Each row of the table belongs to one of 11 films that contain oxygen and shows its maximum atomic spin moment and band gap, as VASP calculates them with HSE06. PBEsol provides the relaxed crystal structures that these calculations start from.

```
crystal        crystal structure                    film  max. spin moment of an atom (μB)  band gap (eV)
Gd2O3(11-20)                   –  7 Å, Gd at the surface                             6.848          3.655
LaGdO3(11-20)                  –  7 Å, La at the surface                             6.844          3.558
MnWO4(001)                  P2/c                   5.0 Å                             4.496          4.062
NiWO4(110)                  P2/c                   7.1 Å                             1.714          3.388
NbCrO4(100)                I-4m2                   3.9 Å                             2.846          3.206
GdScO3(11-20)                  –  7 Å, Sc at the surface                             6.843          4.142
MoSnO4(110)               I4_1md                   4.7 Å                             0.000          3.777
SrNiO2(001)                 Cmcm                   7.4 Å                             1.607          2.603
GdGaO3(11-20)                  –  7 Å, Ga at the surface                             6.843          3.149
Ta2FeO6(100)            P4_2/mnm                   4.8 Å                             3.621          2.134
Nd2O3(0001)                P-3m1                   6.0 Å                             2.819          4.023
```

The maximum atomic spin moment does not follow the band gap in any clear way here. A similar band gap, 3.206 eV for NbCrO4(100) and 3.149 eV for GdGaO3(11-20), does not bring a similar maximum atomic spin moment. The values are 2.846 μB and 6.843 μB.